Calculated values of minimum direct gaps across crystals that contain scandium

Using HSE06 as implemented in VASP, we computed the minimum direct gaps of 10 crystals that contain scandium. The table below summarizes these values. The crystal structures used here had been relaxed beforehand with a different method, PBE. No calculation is needed for the mean atomic mass, which follows from the formula of each crystal.

```
crystal            structure  minimum direct gap (eV)  mean atomic mass (u)
MgSc2C2                P-6m2                     0.71                  27.6
ScBiO3      cubic perovskite                     2.05                  60.4
Sc2BeP2Te              P-6m2                     2.24                  48.1
Sc2AlInN4                 Cm                     2.70                  36.0
ScCuS2                  P3m1                     2.70                  43.2
CuScO2                  P3m1                     3.23                  35.1
ScAl2InN4                 Pm                     3.36                  33.7
ScAl2BN4                P3m1                     3.54                  20.7
Rb2ScAgBr6             Fm-3m                     4.35                  80.3
LaScO3                   R3c                     5.96                  46.4
```

The mean atomic mass does not follow the minimum direct gap in any evident way across this set. Of all the entries, LaScO3 reaches the largest minimum direct gap, 5.96 eV, whereas MgSc2C2 shows the smallest, 0.71 eV.

These results do not indicate whether each crystal can be made in practice, and some of the structures exist only on paper.